How crystals of space group P4_2/mnm that contain oxygen compare in volume per atom and density

For 10 crystals of space group P4_2/mnm that contain oxygen, we calculated the volume per atom and density with PBE, using VASP 6.6.1, and gathered the results in the table. The average atomic mass comes from the chemical formula rather than from the calculations. Calculated with PBE, crystals usually end up a bit larger than measured, and so a bit less dense.

| crystal | volume per atom (Å³) | density (g/cm³) | mean atomic mass (u) |
|---|---|---|---|
| SrLi4B2O6 | 10.97 | 2.71 | 17.92 |
| BeO | 7.30 | 2.85 | 12.51 |
| Li3CuO3 | 9.92 | 3.16 | 18.91 |
| MgNb2O6 | 11.66 | 4.84 | 34.01 |
| SeO2 | 12.16 | 5.05 | 36.99 |
| Cr2TeO6 | 10.74 | 5.63 | 36.40 |
| In2WO6 | 12.80 | 7.34 | 56.61 |
| MgBi2O6 | 13.31 | 7.46 | 59.81 |
| PbO2 | 14.84 | 8.92 | 79.73 |
| WO2 | 11.31 | 10.56 | 71.95 |

There is a clear tendency here for a higher mean atomic mass to come with a higher density. The trend does not hold for SrLi4B2O6 and BeO. With 17.92 u against 12.51 u, SrLi4B2O6 is the one whose mean atomic mass is higher, but its density is lower (2.71 g/cm³ against 2.85 g/cm³).

Despite its heavier atoms, SrLi4B2O6 falls behind BeO in density. Each of its atoms occupies 10.97 Å³, against 7.30 Å³ in BeO, and since density is mean atomic mass divided by volume per atom, this is the whole story. No crystal in the table exceeds the density of WO2, at 10.56 g/cm³, and none falls below that of SrLi4B2O6, at 2.71 g/cm³.